## Calculated values of density and minimum direct gap for a set of crystals of space group Pm

Each row below is one of 10 crystals of space group Pm, with its density and minimum direct gap as calculated by the unnamed code using PBEsol.

```
crystal     density (g/cm³)  minimum direct gap (eV)
HfSi2Ge3N8             5.41                      2.4
ZrSi2Ge3N8             4.55                      2.3
Hf2GeN4                7.85                      1.4
CrAg6GeS8              5.05                      0.6
Li2SeC2SN2             1.69                      4.1
TiSi2Ge3N8             4.31                      2.3
Ga7InAs8               5.36                      0.2
Au2SeC2SN2             4.92                      2.2
Si5GeN8                3.58                      4.1
BaCaSn2O6              6.22                      1.4
```

On the whole, density and minimum direct gap move in opposite directions here: a higher density usually comes with a smaller minimum direct gap. One exception is HfSi2Ge3N8. Its density is higher than that of Au2SeC2SN2 (5.41 g/cm³ against 4.92 g/cm³), yet its minimum direct gap is larger (2.4 eV against 2.2 eV). Hf2GeN4 and Ga7InAs8 form another exception. The density of Hf2GeN4 is 7.85 g/cm³ and that of Ga7InAs8 is 5.36 g/cm³, so Hf2GeN4 has the higher density of the two. Its minimum direct gap, however, is larger: 1.4 eV for Hf2GeN4 against 0.2 eV for Ga7InAs8.